### Density of states near the Fermi level and surface energy: results for films that contain silicon

Here are the calculated density of states near the Fermi level and surface energy of 17 films that contain silicon. Method: PBEsol, run in FLEUR.

```
crystal	crystal structure	film	DOS within 0.2 eV of the Fermi level (states/eV per atom)	surface energy (J/m²)
ZrCo2Si2(100)	I4/mmm	9.3 Å	0.917	2.90
CaSi2(10-11)	R-3m	16.1 Å	0.361	1.03
ZrSi(010)	Cmcm	14.8 Å	0.712	2.25
NiRuSi2(110)	P4/mmm	4.1 Å	0.421	1.37
Cu3Si(100)	I4/mmm	7.2 Å	0.260	1.63
NiSi2(111)	fluorite	15.6 Å	0.319	1.22
Fe2Si(001)	I4/mmm	17.6 Å	0.883	3.19
TiSi(100)	Cmmm	9.0 Å	0.778	1.80
Re2SiGe(100)	P2_1	9.6 Å	0.681	2.17
LaMn2Si2(101)	I4/mmm	11.1 Å	0.797	1.95
RuSi(110)	CsCl type	16.5 Å	0.309	1.90
IrSi(001)	Pnma	6.3 Å	0.466	2.41
NiCuSi(110)	half-Heusler	9.5 Å	0.476	1.63
WSi2(001)	I4/mmm	3.9 Å	1.127	2.69
WSiGe(110)	I4mm	11.5 Å	0.614	2.25
Zr2Si(101)	I4/mcm	6.2 Å	1.057	2.19
ZrCuSiP(100)	P4/nmm	7.1 Å	0.483	2.01
```

- The density of states near the Fermi level is highest for WSi2(001), with 1.127 states/eV per atom, and lowest for Cu3Si(100), with 0.260 states/eV per atom.
- A higher surface energy tends to go with a higher density of states near the Fermi level.
- Not all crystals follow this. IrSi(001) has a higher surface energy than TiSi(100), 2.41 J/m² against 1.80 J/m². Its density of states near the Fermi level, 0.466 states/eV per atom, is still lower than the 0.778 states/eV per atom of TiSi(100).
- A further case is WSiGe(110) against LaMn2Si2(101). With 2.25 J/m², WSiGe(110)'s surface energy is higher than the 1.95 J/m² of LaMn2Si2(101). Even so, WSiGe(110)'s density of states near the Fermi level of 0.614 states/eV per atom is lower than the 0.797 states/eV per atom of LaMn2Si2(101).